The table lists the density and Young's modulus of 10 crystals that contain niobium, which we calculate with MACE-MPA-0 in MACE.

| crystal | structure | density (g/cm³) | Young's modulus (GPa) |
|---|---|---|---|
| Ta4NbMo | C2/m | 14.27 | 136.17 |
| TaNbAs4 | P2/m | 8.75 | 201.20 |
| Zr2Hf2NbO10 | R-3m | 7.94 | 255.32 |
| NbMnN | I-4m2 | 7.20 | 192.63 |
| ZrNbSiGe | Pmmm | 6.78 | 147.35 |
| ZrTi3NbN5 | I4mm | 6.28 | 317.91 |
| BaSrTiNbO6 | P4/nmm | 5.73 | 225.52 |
| K3TaNb2O9 | Cm | 5.15 | 99.67 |
| TaNbAl2O8 | Cm | 5.10 | 192.30 |
| NbSi4C5 | P3m1 | 3.88 | 260.82 |

Ta4NbMo shows the highest density in the table (14.27 g/cm³), while NbSi4C5 shows the lowest (3.88 g/cm³). Sorting by the Young's modulus leaves the density without any clear pattern.